# Computed maximum atomic spin moment, volume per atom and density, crystals of three elements

This data set lists the maximum atomic spin moment, volume per atom and density of 9 crystals of three elements. All values were calculated with PBE in VASP.

| crystal | structure | max. spin moment of an atom (μB) | volume per atom (Å³) | density (g/cm³) |
|---|---|---|---|---|
| Li2MnF6 | P-31c | 2.7 | 10.84 | 3.11 |
| NbMnO4 | I-4m2 | 3.6 | 12.35 | 4.75 |
| Mn3Co3N8 | R-3m | 2.2 | 9.17 | 5.87 |
| CrNiO2 | P3m1 | 3.1 | 9.83 | 6.02 |
| LaMnO3 | cubic perovskite | 3.3 | 11.87 | 6.77 |
| ZrFeP | P-62m | 1.3 | 14.27 | 6.90 |
| TmYAg2 | Heusler | 1.3 | 24.25 | 8.11 |
| TiMnRh2 | Heusler | 3.8 | 14.50 | 8.83 |
| CrRu2Si | Heusler | 2.1 | 12.91 | 9.08 |

The values of volume per atom span from 9.17 Å³ (Mn3Co3N8) up to 24.25 Å³ (TmYAg2). Sorting the table by density shows that the volume per atom is mostly larger where the density is higher, though not in every case. Mn3Co3N8 and Li2MnF6 go against this tendency. The density of Mn3Co3N8 is higher (5.87 g/cm³ compared with 3.11 g/cm³), but its volume per atom, at 9.17 Å³, is smaller than the 10.84 Å³ of Li2MnF6. CrNiO2 is a further exception: its density of 6.02 g/cm³ is higher than the 4.75 g/cm³ of NbMnO4, yet its volume per atom of 9.83 Å³ is smaller than that of NbMnO4 (12.35 Å³). To obtain the density, divide the mean atomic mass (in u) by the volume per atom (in Å³) and multiply by 1.6605, which gives the result in g/cm³.